# Worked example with films that contain indium and their band gap and ionisation energy

In this example we computed the band gap and ionisation energy of 14 films that contain indium. Every calculation used PBE+D4 and was run in VASP. We did not relax the structures in this step. They had already been relaxed with PBEsol.

\begin{tabular}{lrrrr}
\hline
crystal & crystal structure & film & band gap (eV) & ionisation energy (eV) \\
\hline
In2SbP(110) & – & 8 Å, Sb at the surface & 0.505 & 4.2 \\
In3Sb2As(010) & Imm2 & 20.3 Å & 0.177 & 4.5 \\
Ga5In2N7(110) & – & 11 Å, In at the surface & 0.233 & 4.7 \\
GaIn2SbAs2(11-20) & P3m1 & 8.6 Å & 0.878 & 4.8 \\
In2PN(110) & – & 8 Å, N at the surface & 0.213 & 4.8 \\
InAs(110) & – & 9 Å, As at the surface & 0.869 & 4.9 \\
In2AsP(11-20) & R3m & 10.6 Å & 0.914 & 5.0 \\
LiInAsCl(11-20) & R3m & 8.4 Å & 1.613 & 5.2 \\
InP(110) & – & 8 Å, P at the surface & 1.326 & 5.2 \\
GaInO3(0001) & R-3 & 4.7 Å & 1.361 & 5.3 \\
InN(11-20) & wurtzite & 3.5 Å & 1.084 & 5.4 \\
GaInAsP(11-20) & P3m1 & 4.1 Å & 1.744 & 5.5 \\
InS(001) & Pnnm & 3.9 Å & 1.471 & 5.5 \\
In2O3(110) & C2/m & 12.7 Å & 0.987 & 5.9 \\
\hline
\end{tabular}

Looking down the ionisation energy column, we found the largest value for In2O3(110) (5.9 eV) and the smallest for In2SbP(110) (4.2 eV). As a rule, a larger band gap went along with a higher ionisation energy in this table. The rule was a tendency, and it had exceptions. Not all crystals followed this. Compared with In2O3(110), LiInAsCl(11-20) had a larger band gap, 1.613 eV against 0.987 eV, and still a lower ionisation energy, 5.2 eV against 5.9 eV. The 3 crystals that contain antimony had a mean ionisation energy of 4.5 eV. For the other crystals the mean was 5.2 eV.